### Crystals that contain selenium: calculated longitudinal speed of sound, maximum zone-centre phonon frequency without LO shift and shear modulus

This table covers 19 crystals that contain selenium. The columns give longitudinal speed of sound, maximum zone-centre phonon frequency without LO shift and shear modulus, calculated with PET-OMat-S using UPET 0.3.1.

| crystal | longitudinal speed of sound (km/s) | max. phonon at Γ, no LO shift (cm⁻¹) | shear modulus (GPa) |
|---|---|---|---|
| HgSn2Se3 (P-3m1) | 2.499 | 162.3 | 6.0 |
| MnCuSe2 (P3m1) | 3.671 | 246.9 | 7.1 |
| ZnHg2Se3 (C2) | 1.880 | 225.1 | 8.5 |
| Mg4Te2SeS (P3m1) | 4.204 | 350.5 | 13.6 |
| MgCd3Te2Se2 (P3m1) | 3.413 | 264.0 | 13.7 |
| Hg4Te2SeS (C2/m) | 2.659 | 137.0 | 14.8 |
| MnCu3Se2S2 (Cmm2) | 3.337 | 365.8 | 15.1 |
| Cd4Hg2Se5S (P3m1) | 3.294 | 253.2 | 15.2 |
| MgCd2Se2S (Cmc2_1) | 3.938 | 325.7 | 16.0 |
| Mn4Hg2SeS5 (P3m1) | 3.950 | 298.4 | 16.0 |
| Mg5Se3S2 (I-4m2) | 5.069 | 370.8 | 16.6 |
| Mg4Hg2SeS5 (P3m1) | 4.229 | 368.3 | 16.8 |
| Mg2BeCd2HgSe6 (Pm) | 3.743 | 462.4 | 17.0 |
| MnZn3Te3Se (Amm2) | 3.608 | 192.1 | 17.8 |
| ZnCd3Se4 (P-43m) | 3.638 | 178.4 | 17.9 |
| Mg3ZnSe4 (P-43m) | 4.463 | 298.2 | 18.6 |
| Ge6Te2Se3S (C2/m) | 3.334 | 182.4 | 24.8 |
| Zn3TeSeS (Imm2) | 4.240 | 265.7 | 26.1 |
| LiPSe2 (P4/mmm) | 4.832 | 344.5 | 28.6 |

On the whole, the longitudinal speed of sound follows the maximum zone-centre phonon frequency without LO shift upward. The tendency does not hold for MnCu3Se2S2 and Zn3TeSeS. MnCu3Se2S2 has a higher maximum zone-centre phonon frequency without LO shift (365.8 cm⁻¹ vs. 265.7 cm⁻¹). Its longitudinal speed of sound is nonetheless lower (3.337 km/s vs. 4.240 km/s). Mg2BeCd2HgSe6 has the highest maximum zone-centre phonon frequency without LO shift in the table, at 462.4 cm⁻¹. Hg4Te2SeS has the lowest, at 137.0 cm⁻¹.